## Results for crystals that contain cadmium: band gaps

For 8 crystals that contain cadmium, the band gaps were computed at the LDA level in GPAW and are listed here. The structures used here had been relaxed beforehand with r2SCAN. The mean atomic mass was not a result of the calculations. It follows from the formula.

```
crystal              mean atomic mass (u)  band gap (eV)
K6ZnCdH10 (I-42m)                    23.5          3.293
Sc4ZnCdO8 (F-43m)                    34.7          2.909
Cd2Ge2TeS3 (Pmmm)                    74.2          0.000
ZnCd2Se3 (I-4m2)                     87.9          0.415
CdAg2SnSe4 (Aem2)                    95.3          0.000
MgCd4HgSe6 (Cm)                      95.7          0.337
Cd2Hg2TeSeS2 (Amm2)                 112.1          0.000
CdAu2GeTe4 (Pmm2)                   136.2          0.000
```

In most cases, the crystals with the larger band gap showed the lower mean atomic mass. An exception to this was found in MgCd4HgSe6 compared with Cd2Ge2TeS3: 0.337 eV against 0.000 eV for the band gap, which is larger for MgCd4HgSe6, but 95.7 u against 74.2 u for the mean atomic mass, which is higher for MgCd4HgSe6. As a rule, LDA band gaps are smaller than measured ones.